For 9 crystals of space group P4/mmm, the table gives the bulk modulus and minimum optical phonon frequency obtained from MEAM calculations in LAMMPS.

| crystal | bulk modulus (GPa) | min. optical phonon at Γ (cm⁻¹) |
|---|---|---|
| Fe7Co4Ni3 | 198.5 | 67 |
| MnFe2Ni3 | 172.8 | 82 |
| MnFe2Co9 | 204.1 | 102 |
| MnFe6Co | 179.3 | 105 |
| Al3Co | 113.8 | 128 |
| NiPd | 187.9 | 172 |
| MnCo3 | 187.5 | 190 |
| MnFeCo2 | 194.2 | 197 |
| Fe2CoNi | 196.4 | 197 |

The minimum optical phonon frequency gives no clear indication of the bulk modulus here.